Table of Debye temperature, maximum zone-centre phonon frequency without LO shift and Young's modulus for crystals that contain niobium

This table summarises the Debye temperature, maximum zone-centre phonon frequency without LO shift and Young's modulus of 19 crystals that contain niobium. Each value comes from a SevenNet-0 calculation run in SevenNet 0.13.0.

```
crystal      structure  elastic Debye temperature (K)  max. phonon at Γ, no LO shift (cm⁻¹)  Young's modulus (GPa)
TaNbW2           F-43m                          212.6                                   162                  116.7
Ta3NbAl12        Im-3m                          223.0                                   312                   49.2
Ti2Ta2NbRu5     P4/mmm                          230.8                                   234                   93.5
NbCo2Pt         P4/mmm                          288.9                                   210                  143.7
NbAs            I4_1md                          312.9                                   217                  125.7
TaNbN             P3m1                          364.7                                   466                  214.3
TaNbP2            Pmm2                          377.2                                   321                  188.3
TaNbAg2O6          R-3                          378.7                                   892                  144.8
NbCrO4            Cmcm                          383.9                                   911                   85.8
Nb4AsP3             C2                          397.8                                   333                  165.8
SrNb2PbO6       P4/mmm                          406.7                                   597                  158.9
HfTa2Nb4N7        C2/m                          448.2                                   593                  260.9
Hf2Nb2SiN5        Immm                          455.8                                   574                  234.2
HfNb2CN2          P3m1                          467.8                                   542                  263.1
ZrNbO4            Pmmm                          473.3                                   627                  159.6
YNbO4             P2_1                          485.3                                   733                  163.0
Zr4NbN5           Immm                          503.0                                   446                  233.8
NbCrC2            R-3m                          556.9                                   659                  241.6
K2NbSbO6        P4/mmm                          653.3                                   759                  262.4
```

As a rule, though not in every case, the Debye temperature is higher where the maximum zone-centre phonon frequency without LO shift is higher. Compare TaNbAg2O6 with Zr4NbN5: the former has the higher maximum zone-centre phonon frequency without LO shift, at 892 cm⁻¹ against 446 cm⁻¹, but its Debye temperature of 378.7 K is lower than the 503.0 K of Zr4NbN5. A second departure from the trend is found for NbCrO4 and HfNb2CN2. Although the maximum zone-centre phonon frequency without LO shift of NbCrO4 is higher (911 cm⁻¹ compared with 542 cm⁻¹), its Debye temperature is lower, at 383.9 K against 467.8 K for HfNb2CN2. The maximum zone-centre phonon frequency without LO shift ranges from 162 cm⁻¹ for TaNbW2 to 911 cm⁻¹ for NbCrO4.